### Crystals that contain sulfur and their calculated elastic constant C12, transverse speed of sound and band gap

Below are calculated values of the elastic constant C12, transverse speed of sound and band gap for 11 crystals that contain sulfur, obtained with r2SCAN in VASP.

\begin{tabular}{lrrrr}
\hline
crystal & structure & C12 (GPa) & transverse speed of sound (km/s) & band gap (eV) \\
\hline
Al4CSN2 & I-42m & 115.8 & 5.81 & 1.3 \\
VS & I4\_1md & 94.8 & 4.75 & 0.0 \\
TiS & I4\_1md & 89.3 & 4.94 & 0.0 \\
Ba2AlOsS6 & Fm-3m & 62.4 & 2.61 & 0.0 \\
Ga2SiS & I-42d & 53.6 & 3.23 & 1.7 \\
Cd2SeS & R-3m & 51.6 & 2.36 & 0.2 \\
WS2 & Fd-3m & 51.0 & 2.65 & 0.0 \\
CrAgS2 & R3m & 49.6 & 2.54 & 1.1 \\
LaTlS2 & R-3m & 27.7 & 1.98 & 2.4 \\
TiSF2 & P4/mmm & 15.6 & 4.47 & 0.3 \\
Cs4SeS & R-3m & 10.5 & 1.20 & 2.2 \\
\hline
\end{tabular}

At one end of the range sits Al4CSN2, whose transverse speed of sound is 5.81 km/s, and at the other end sits Cs4SeS, with 1.20 km/s. The transverse speed of sound and the elastic constant C12 broadly rise together: a higher transverse speed of sound usually comes with a higher elastic constant C12. A counterexample is TiSF2, whose transverse speed of sound (4.47 km/s) is higher than that of Cd2SeS (2.36 km/s) but whose elastic constant C12 (15.6 GPa) is lower than the value for Cd2SeS (51.6 GPa).